**A table of films with (101) faces with their electron affinity, band gap and ionisation energy**

Here are 10 films with (101) faces together with their electron affinity, band gap and ionisation energy. These values are calculated, not measured: the method is PBEsol, and the program is VASP 6.6.1.

| crystal | crystal structure | film | electron affinity (eV) | band gap (eV) | ionisation energy (eV) |
|---|---|---|---|---|---|
| NaMgSb(101) | P4/nmm | 11.8 Å | 4.15 | 0.521 | 4.7 |
| BaZn2As2(101) | – | 8 Å, As at the surface | 3.87 | 0.605 | 4.5 |
| BiSbTeO2(101) | – | 8 Å, Sb at the surface | 3.83 | 0.950 | 4.8 |
| SrAlGaSe4(101) | P4/nbm | 4.8 Å | 3.28 | 2.287 | 5.6 |
| HfGeO4(101) | I4_1/a | 8.8 Å | 2.95 | 3.297 | 6.2 |
| KAlTe2(101) | I4/mcm | 10.7 Å | 2.89 | 1.897 | 4.8 |
| ZrGeO4(101) | I4_1/a | 8.8 Å | 2.84 | 3.331 | 6.2 |
| HfO2(101) | P4_2/nmc | 5.8 Å | 2.48 | 4.165 | 6.6 |
| BaSrCl4(101) | P4/mmm | 16.3 Å | 2.01 | 5.097 | 7.1 |
| LiMgN(101) | – | 12 Å, Li at the surface | 2.00 | 1.269 | 3.3 |

Now compare band gap with ionisation energy. On the whole, the crystals with a larger band gap are also the ones whose ionisation energy is higher. Compare LiMgN(101) and NaMgSb(101). LiMgN(101) has the larger band gap, 1.269 eV against 0.521 eV. But its ionisation energy, 3.3 eV, is lower than the 4.7 eV of NaMgSb(101). Of all the crystals listed, BaSrCl4(101) has the largest band gap, 5.097 eV, while NaMgSb(101) has the smallest, 0.521 eV.